The values in the following table, the work function and density of states near the Fermi level of 8 films that contain silver, were obtained from r2SCAN+D3(BJ) calculations in VASP 6.6.1. The calculations use crystal structures that had already been relaxed with another method, PBEsol.

| crystal | crystal structure | film | work function (eV) | DOS within 0.2 eV of the Fermi level (states/eV per atom) |
|---|---|---|---|---|
| GdAg(110) | CsCl type | 7.7 Å | 3.3 | 1.110 |
| Ag3O4(010) | P2_1/c | 9.2 Å | 6.2 | 0.578 |
| AgO(101) | P4_2/mmc | 8.3 Å | 5.5 | 0.560 |
| MgAgSn(001) | – | 10 Å, Sn at the surface | 3.9 | 0.326 |
| Mg2Ag(001) | I4/mmm | 10.1 Å | 3.4 | 0.296 |
| MgAg2(001) | – | 10 Å, Ag at the surface | 4.2 | 0.291 |
| MgAlAg(001) | – | 10 Å, Al at the surface | 3.9 | 0.277 |
| Ag2F(10-10) | CdI2 type | 7.6 Å | 4.7 | 0.143 |

The work function does not follow the density of states near the Fermi level in any clear way here.